Collected below are 20 crystals of four elements and their mean nearest-neighbour distance, minimum optical phonon frequency and Debye temperature, each value the result of a PET-MAD-S 1.6+D3(BJ) calculation in UPET 0.3.1.

```
crystal	structure	mean nearest-neighbour distance (Å)	min. optical phonon at Γ (cm⁻¹)	elastic Debye temperature (K)
Ga3In3Sb2N4	Cm	2.126	55	265.55
AlGa3P2N2	Cm	2.039	112	534.43
Cd2Hg2SeS3	Pmm2	2.557	18	159.05
GaInAsP	Pmm2	2.445	74	306.70
Zn2Cd2SeS3	R3m	2.422	33	246.71
AlIn2AsP2	Cm	2.451	65	313.12
Li2BiSbO6	R3	1.969	176	537.90
AlCuSeS	Cc	2.292	65	333.26
YGa4InN6	Cm	1.982	118	498.92
ScAg2BiS4	P2/m	2.679	35	222.16
MgCd4Te3Se2	R3m	2.694	22	167.75
Ga3SbAsP	P3m1	2.428	52	316.40
Ga2InSbAs2	P3m1	2.531	38	257.75
Mg2Zn3SeS4	R3m	2.364	39	326.88
AlGa2Sb2As	Imm2	2.559	60	285.76
Al5SbAs3P	R3m	2.444	46	371.79
GaIn4Sb4P	Cm	2.641	40	217.31
Al2Ga3InSb6	Cm	2.659	40	239.66
Ga3In3WO12	R3	1.939	82	397.67
YSc2GaN4	P2/m	2.208	-105	691.82
```

YSc2GaN4 tops the list for Debye temperature with 691.82 K, while Cd2Hg2SeS3 comes last with 159.05 K. By and large, the higher the Debye temperature, the smaller the mean nearest-neighbour distance. Not every pair fits. With a Debye temperature of 371.79 K, Al5SbAs3P is ahead of Ga3In3Sb2N4 at 265.55 K, but its mean nearest-neighbour distance of 2.444 Å is larger than the 2.126 Å of Ga3In3Sb2N4. The comparison of AlIn2AsP2 with Zn2Cd2SeS3 runs against the trend as well. Although AlIn2AsP2 has the higher Debye temperature (313.12 K versus 246.71 K), the mean nearest-neighbour distance of AlIn2AsP2, at 2.451 Å, is larger than the 2.422 Å found for Zn2Cd2SeS3. Split the table in two. The 4 crystals that contain nitrogen average 497.68 K in Debye temperature, the remainder 293.74 K. Reading the table requires one convention: a negative phonon frequency represents an imaginary frequency. Such a frequency means this form of the structure is not stable.